## Crystals that contain oxygen: minimum direct gaps

The table lists the minimum direct gaps of 11 crystals that contain oxygen, calculated with WC in ABINIT. The structures used here come from an earlier relaxation with PBE. The mean atomic masses are determined by the formulas, not by the calculations.

```
crystal           mean atomic mass (u)  minimum direct gap (eV)
ScPO4 (I4_1/amd)                    23                     4.75
TiSi3O8 (C2)                        22                     4.42
LiNbO3 (R3c)                        30                     3.53
Sc2GaInO6 (R3)                      37                     3.17
Sr2TiSnO6 (I4/m)                    44                     2.86
LaTaO4 (P-4m2)                      64                     2.65
HfSnO4 (P-4m2)                      60                     1.79
HfSiO4 (Cmmm)                       45                     1.75
CuAgN2O4 (Cm)                       33                     1.60
BaCaSeO (P4/mmm)                    68                     1.58
WO3 (P6/mmm)                        58                     1.29
```

Sorted by mean atomic mass, the crystals fall roughly into the reverse order by minimum direct gap. A higher mean atomic mass usually comes with a smaller minimum direct gap. LaTaO4 and CuAgN2O4 run against this tendency. Although the mean atomic mass of LaTaO4 is higher, 64 u as against 33 u, its minimum direct gap (2.65 eV) is larger than that of CuAgN2O4 (1.60 eV). ScPO4 has the largest minimum direct gap in the table (4.75 eV). The smallest minimum direct gap is found for WO3 (1.29 eV).